Computed values of the work function, surface energy and mean nearest-neighbour distance are given for 17 films with (010) faces. We used PBE within GPAW 26.7.0.

```
crystal,crystal structure,film,work function (eV),surface energy (J/m²),mean nearest-neighbour distance (Å)
PdSe2(010),Pa-3,9.4 Å,4.85,0.206,2.47
Cs2ZrAsP(010),Immm,10.7 Å,2.83,0.228,2.94
TaVO4(010),Cmmm,6.7 Å,4.64,0.399,1.95
NiPdTe4(010),C2/m,8.0 Å,4.69,0.536,2.56
Si2Ge2SnC(010),Imm2,3.9 Å,4.40,0.693,2.30
Ga(010),Cmce,11.7 Å,4.36,0.801,2.65
Al7Cu(010),Cmmm,5.8 Å,4.01,0.929,2.68
YGe(010),Cmcm,10.8 Å,2.57,0.942,2.86
AlAu(010),P2_1/m,5.2 Å,4.27,0.951,2.56
TiPdSi2(010),P2_1/m,7.1 Å,4.52,1.343,2.44
NbVAs4(010),Cm,10.1 Å,4.48,1.458,2.54
TiTaSiGe(010),Cm,5.4 Å,4.27,1.678,2.52
ZrTiSi2(010),P2_1/m,5.6 Å,3.90,1.796,2.51
CoNiSiGe(010),Pmc2_1,17.7 Å,4.31,1.895,2.30
Ni2SiGe(010),Pmc2_1,5.8 Å,4.34,1.897,2.28
HfTiSi2(010),Pmc2_1,10.3 Å,3.94,2.331,2.52
TiRe(010),Cmmm,9.1 Å,4.77,2.508,2.64
```

At 2.508 J/m², TiRe(010) shows the highest surface energy of the set. PdSe2(010) shows the lowest, with 0.206 J/m². The surface energy and the work function show no clear relation in this table. With surface energies of 0.942 J/m² and 0.951 J/m², YGe(010) and AlAu(010) are almost equal in surface energy. Their work functions, 2.57 eV and 4.27 eV, are well apart.